Calculated formation energy, density and volume per atom of crystals that contain silicon

The table lists 14 crystals that contain silicon with their formation energy, density and volume per atom, all calculated with SCAN in VASP.

```
crystal	structure	formation energy (eV/atom)	density (g/cm³)	volume per atom (Å³)
SiC	NiAs type	0.506	4.02	8.288
WSiC2	P-4m2	0.496	8.37	11.702
Si2Ge3C3	R3m	0.472	4.66	13.814
Si2GeC	I2_12_12_1	0.240	3.81	15.338
Si2GeSn	P-4m2	0.154	4.25	24.203
Ru6SiGe2	P-6	-0.089	10.42	13.802
NiSi2	fluorite	-0.349	4.91	12.955
Ti2SiGe	Pmma	-0.444	4.74	17.207
TiTaSi	P4/nmm	-0.536	8.72	16.311
RuSi	P2_13	-0.680	8.40	12.764
Pd6Si2Ge	P-6	-0.728	9.96	14.214
Si2GeN4	spinel	-0.862	5.01	8.744
SnSiO4	Pmn2_1	-2.298	5.93	9.837
HfSiO4	F-43m	-3.327	3.32	22.570
```

No crystal here has a formation energy above that of SiC, which is 0.506 eV/atom, and none has one below that of HfSiO4, which is -3.327 eV/atom. The densities do not follow the formation energies in any clear way in these data.